**Effective electron mass, mean nearest-neighbour distance and effective hole mass for a set of crystals that contain rubidium**

The table lists the effective electron mass, mean nearest-neighbour distance and effective hole mass of 9 crystals that contain rubidium, calculated with PBEsol in VASP. The mean atomic mass is not a result of the calculations but follows directly from the chemical formula.

| crystal | structure | electron mass (mₑ) | mean nearest-neighbour distance (Å) | hole mass (mₑ) | mean atomic mass (u) |
|---|---|---|---|---|---|
| CsRbB2C14 | Imm2 | 0.10 | 1.634 | 0.10 | 22.68 |
| CsRbPb2I6 | P4/mmm | 0.15 | 3.375 | 0.12 | 139.42 |
| Rb2LuTlCl6 | P4/mmm | 0.84 | 2.813 | 0.22 | 76.30 |
| RbInS2 | I-42d | 0.31 | 2.664 | 0.76 | 66.10 |
| RbNa3Br4 | Pm-3m | 0.34 | 3.130 | 1.02 | 59.26 |
| RbKMnF4 | I4mm | 0.50 | 2.259 | 1.17 | 36.50 |
| RbLiTa2O6 | R3m | 0.58 | 2.025 | 1.55 | 55.03 |
| Cs3RbO2 | R-3m | 0.35 | 2.780 | 2.15 | 86.03 |
| CsRbPtCl6 | F-43m | 0.76 | 2.596 | 2.91 | 69.57 |

The mean nearest-neighbour distance ranges from 1.634 Å for CsRbB2C14 to 3.375 Å for CsRbPb2I6. A larger mean nearest-neighbour distance is, for most entries, accompanied by a higher mean atomic mass. The trend does not hold for RbNa3Br4 and Cs3RbO2. Although the mean nearest-neighbour distance of RbNa3Br4, 3.130 Å, is larger than that of Cs3RbO2, 2.780 Å, the mean atomic mass of RbNa3Br4 (59.26 u) is lower than that of Cs3RbO2 (86.03 u).